Calculated electron affinity, ionisation energy and band gap of films with (010) faces

For 12 films with (010) faces, the table gives the electron affinity, ionisation energy and band gap, all calculated in GPAW at the LDA level. The crystal structures were relaxed with PBEsol before these calculations.

```
crystal            crystal structure   film  electron affinity (eV)  ionisation energy (eV)  band gap (eV)
TiO2(010)                       Pbca  9.2 Å                    5.77                     8.2           2.45
GaHO2(010)                      Pnma  7.4 Å                    4.51                     7.0           2.47
BiSI(010)                       Pnma  8.3 Å                    4.38                     6.2           1.84
Al3SbAsP(010)                     Cm  8.2 Å                    4.51                     5.5           1.00
AlIn4As2P3(010)                   Cm  6.2 Å                    4.83                     5.3           0.52
Ga3InSb2AsP(010)                  Cm  6.3 Å                    4.81                     5.0           0.16
Ga5Sb4As(010)                     Cm  4.3 Å                    3.89                     4.9           1.03
InI(010)                        Cmcm  6.2 Å                    2.87                     4.9           2.03
Sn2TeS(010)                       Cm  4.3 Å                    3.76                     4.8           1.08
NaHO(010)                     P2_1/m  8.4 Å                    1.82                     4.5           2.65
Sn2Pb3Te3Se2(010)               Imm2  9.4 Å                    3.96                     4.4           0.42
HfO2(010)                   P2_12_12  7.7 Å                    2.07                     4.1           2.06
```

TiO2(010) comes out on top for ionisation energy with 8.2 eV, while HfO2(010) sits at the bottom with 4.1 eV. In most cases, the crystals with a larger electron affinity also show a higher ionisation energy. Not every pair fits. The electron affinity of Ga3InSb2AsP(010) is larger than that of BiSI(010) (4.81 eV against 4.38 eV), and still the ionisation energy of Ga3InSb2AsP(010) is lower (5.0 eV against 6.2 eV). Sn2Pb3Te3Se2(010) and InI(010) also go against the trend. Sn2Pb3Te3Se2(010) has the larger electron affinity (3.96 eV against 2.87 eV), yet its ionisation energy is lower (4.4 eV against 4.9 eV).